# Crystals of space group Imma: formation energies

Quantum ESPRESSO 7.5 was used with PBE to calculate the formation energies of the 9 crystals of space group Imma tabulated below. Unlike the other columns, the mean atomic mass comes straight from the composition and involves no calculation of the crystal.

\begin{tabular}{lrr}
\hline
crystal & mean atomic mass (u) & formation energy (eV/atom) \\
\hline
In2CO & 64.4 & 0.0765 \\
ZnCdGeS4 & 54.1 & -0.3866 \\
Li2NiP2O7 & 20.5 & -2.0315 \\
ZrHfS3O & 63.6 & -1.8790 \\
Ti2CdPb & 103.8 & 0.0541 \\
Si5Ge2 & 40.8 & 0.0120 \\
Li2PtP2O7 & 31.9 & -1.9459 \\
ZrHf3N2 & 109.1 & -1.2317 \\
Li2PdP2O7 & 24.5 & -1.9783 \\
\hline
\end{tabular}

- On the whole, formation energy and mean atomic mass rise together: where the formation energy is higher, the mean atomic mass tends to be higher as well.
- One counter-example is In2CO, whose formation energy of 0.0765 eV/atom is higher than the -1.2317 eV/atom of ZrHf3N2. Even so, its mean atomic mass is lower, at 64.4 u compared with 109.1 u.
- Along Li2NiP2O7 -2.0315 eV/atom, Li2PdP2O7 -1.9783 eV/atom, Li2PtP2O7 -1.9459 eV/atom, where one element is swapped for its heavier group neighbour at each step, the formation energy rises steadily.